Table of calculated density and volume per atom for crystals that contain tungsten

For 18 crystals that contain tungsten, the density and volume per atom were calculated with PBE. The calculations were performed with VASP 6.6.1, and the results are collected in the table.

| crystal | structure | density (g/cm³) | volume per atom (Å³) |
|---|---|---|---|
| VWGe2 | Pmm2 | 10.3 | 15.29 |
| NbVW2Si4Ge4 | Pmmm | 8.6 | 14.64 |
| AgW2 | CdI2 type | 16.0 | 16.49 |
| Hf2W3N5 | I4/mmm | 14.9 | 10.92 |
| WMo3C4 | Pmm2 | 10.3 | 10.45 |
| W4SN | I-4m2 | 15.4 | 14.01 |
| Ti2WMoC2N2 | Pm | 8.6 | 10.29 |
| VW2MoSi8 | P2/m | 7.6 | 13.46 |
| WMoO6 | P4/n | 5.5 | 14.21 |
| Ta2Nb2WC5 | Imm2 | 11.9 | 11.08 |
| W2MoSi6 | Immm | 8.5 | 13.65 |
| VWO5 | Pmma | 6.6 | 11.34 |
| TiW5 | Cmmm | 16.6 | 16.08 |
| CoW3Si6Ge2 | C2/m | 9.3 | 13.74 |
| Ba3WS6 | Fm-3m | 4.4 | 29.63 |
| W4Si5Ge3 | Cm | 10.6 | 14.34 |
| TiWO5 | Amm2 | 5.6 | 13.29 |
| Ta2WN3 | P-6 | 14.3 | 11.38 |

The volume per atom does not follow the density in any clear way for these crystals. Density was obtained as the mean atomic mass over the volume per atom. For masses in u and volumes in Å³, the quotient is multiplied by 1.6605 to give g/cm³. A mean volume per atom of 10.61 Å³ is obtained for the 3 crystals that contain carbon, compared with 14.83 Å³ for the rest.